# Summary of minimum direct gaps for crystals of space group I-4m2

For 12 crystals of space group I-4m2, the minimum direct gaps were calculated in GPAW with r2SCAN, and the table collects the results. All structures had first been relaxed with LDA. The mean atomic mass needed no calculation beyond the formula.

| crystal | minimum direct gap (eV) | mean atomic mass (u) |
|---|---|---|
| Ga2InSb2As | 0.33 | 95.45 |
| GaIn2As3 | 0.41 | 87.35 |
| Ga3Sb2As | 0.57 | 87.94 |
| Sc2SeS2 | 0.83 | 46.60 |
| Al2InSb2As | 0.87 | 81.20 |
| Ga3AsP2 | 1.78 | 57.67 |
| Al2GaAs3 | 1.85 | 58.08 |
| HfTiO4 | 3.03 | 48.39 |
| ZrTiO4 | 3.04 | 33.85 |
| HfGeO4 | 4.24 | 52.52 |
| HfSiO4 | 4.60 | 45.10 |
| ZrHfO4 | 4.94 | 55.62 |

As a tendency, crystals with a larger minimum direct gap showed a lower mean atomic mass. One exception was Al2GaAs3: its minimum direct gap was larger than that of Sc2SeS2 (1.85 eV against 0.83 eV), yet its mean atomic mass was higher (58.08 u against 46.60 u). The mean minimum direct gap was 3.97 eV for the 5 crystals that contain oxygen, against 0.95 eV for the rest. For minimum direct gap, the extremes were ZrHfO4 at 4.94 eV and Ga2InSb2As at 0.33 eV.